Table of minimum direct gap, maximum zone-centre phonon frequency without LO shift, density and lattice parameter a for crystals with the zinc-blende structure

The following table contains the calculated minimum direct gap, maximum zone-centre phonon frequency without LO shift, density and lattice parameter a for 6 crystals with the zinc-blende structure. All values were obtained with LAK in VASP 6.6.1.

| crystal | minimum direct gap (eV) | max. phonon at Γ, no LO shift (cm⁻¹) | density (g/cm³) | a (Å) |
|---|---|---|---|---|
| AlN | 5.3 | 668.08 | 3.2 | 4.380 |
| AlAs | 2.9 | 362.74 | 3.6 | 5.732 |
| CdS | 1.7 | 228.89 | 4.5 | 5.973 |
| GaAs | 1.0 | 259.44 | 5.0 | 5.757 |
| BAs | 3.6 | 701.77 | 5.1 | 4.830 |
| InAs | 0.2 | 203.08 | 5.3 | 6.214 |

The minimum direct gap ranged from 0.2 eV for InAs to 5.3 eV for AlN. When the crystals were compared pairwise, the one with the larger minimum direct gap usually had the smaller lattice parameter a. An exception was CdS, whose minimum direct gap of 1.7 eV exceeded the 1.0 eV of GaAs, while its lattice parameter a of 5.973 Å was larger than the 5.757 Å of GaAs.